For 10 crystals that contain phosphorus, the table gives the mean nearest-neighbour distance, density and band gap as PBEsol calculations in Quantum ESPRESSO yield them.

\begin{tabular}{lrrrr}
\hline
crystal & structure & mean nearest-neighbour distance (Å) & density (g/cm³) & band gap (eV) \\
\hline
AlGa2InP4 & I-42m & 2.38 & 3.94 & 1.433 \\
AlGa7P8 & P3m1 & 2.35 & 3.94 & 1.323 \\
Al3Sb2P & Imm2 & 2.47 & 3.81 & 0.780 \\
ScNiP & half-Heusler & 2.43 & 5.06 & 0.597 \\
Ga3CuP2Te2 & P-4m2 & 2.44 & 5.26 & 0.263 \\
Li4Zn4PN3 & P-43m & 2.18 & 4.59 & 0.000 \\
Co2P & antifluorite & 2.20 & 7.49 & 0.000 \\
Ga4SbAs2P & Cm & 2.42 & 5.16 & 0.000 \\
TaGaP & P-62m & 2.58 & 10.16 & 0.000 \\
SnP & rock salt & 2.76 & 5.93 & 0.000 \\
\hline
\end{tabular}

The table shows a tendency for the band gap to decrease as the density increases. One exception involves Ga3CuP2Te2 and Li4Zn4PN3. Although Ga3CuP2Te2 has the higher density, with 5.26 g/cm³ against 4.59 g/cm³, its band gap of 0.263 eV is larger than that of Li4Zn4PN3, 0.000 eV. With almost equal density (5.06 g/cm³ for ScNiP, 5.16 g/cm³ for Ga4SbAs2P), the two crystals still reach quite different values of band gap, 0.597 eV and 0.000 eV. A mean band gap of 1.179 eV characterizes the 3 crystals that contain aluminium, while the remaining crystals average 0.123 eV.